### Table of mean nearest-neighbour distance, entropy at 298 K and Young's modulus: crystals that contain indium

I used VASP 6.6.1 with PBEsol to calculate the mean nearest-neighbour distance, entropy at 298 K and Young's modulus of the 12 crystals that contain indium in this table.

```
crystal           mean nearest-neighbour distance (Å)  entropy at 298 K (J/(K·mol of atoms))  Young's modulus (GPa)
GaIn2P3 (P3m1)                                  2.447                                     31                     94
VInFe2 (Heusler)                                2.549                                     28                    235
InAlSb2 (P-4m2)                                 2.717                                     39                     63
InBAsN (R3m)                                    1.834                                     20                    167
ZrInN2 (P4/mmm)                                 2.301                                     24                    215
InBN2 (P-4m2)                                   1.776                                     14                    291
InAsO4 (I4_1/a)                                 1.807                                     19                    139
GaIn3As4 (P-43m)                                2.540                                     38                     74
AlIn3Sb4 (I-42m)                                2.732                                     42                     58
In2CdSe4 (I-4)                                  2.610                                     42                     39
AlInCu2Te4 (I-4)                                2.595                                     41                     60
GaIn3N4 (Cm)                                    2.049                                     22                    163
```

On the whole, the entropy at 298 K is lower where the Young's modulus is higher. One pair that does not fit is VInFe2 (Young's modulus 235 GPa, entropy at 298 K 28 J/(K·mol of atoms)) and InAsO4 (Young's modulus 139 GPa, entropy at 298 K 19 J/(K·mol of atoms)). The Young's modulus of VInFe2 is higher, and still its entropy at 298 K is higher. Among the entries, 4 crystals contain nitrogen. Their mean Young's modulus is 209 GPa, while the others average 95 GPa. The Young's modulus ranges from 39 GPa for In2CdSe4 to 291 GPa for InBN2.